### The elastic constant C11 and Debye temperature of crystals of three elements from calculation

The table that follows gives calculated values of elastic constant C11 and Debye temperature for 14 crystals of three elements. All calculations were run in Quantum ESPRESSO with PBEsol.

```
crystal          structure  C11 (GPa)  elastic Debye temperature (K)
TiNbN2               P-6m2        557                            795
Zr2HfN3             I4/mmm        487                            605
SrZrO3    cubic perovskite        343                            576
SrFe2P2             I4/mmm        241                            451
CaFe2As2            I4/mmm        229                            427
NbAlIr2             P4/mmm        476                            421
InBP2                 P3m1        124                            400
ScRhS         half-Heusler        169                            324
Al3Sb2As              P3m1        105                            307
AlInAs2                R3m        112                            293
In3SbP2              I-4m2         97                            246
LiAgSe        half-Heusler         74                            231
NaSrP               P4/nmm         61                            221
Sr3BiAs              Pm-3m         84                            205
```

A higher elastic constant C11 generally goes along with a higher Debye temperature in this table. Counter to this trend, the elastic constant C11 of NbAlIr2 (476 GPa) is higher than that of SrFe2P2 (241 GPa), and yet the Debye temperature of NbAlIr2 (421 K) is lower than that of SrFe2P2 (451 K). The elastic constant C11 ranges from 61 GPa for NaSrP to 557 GPa for TiNbN2.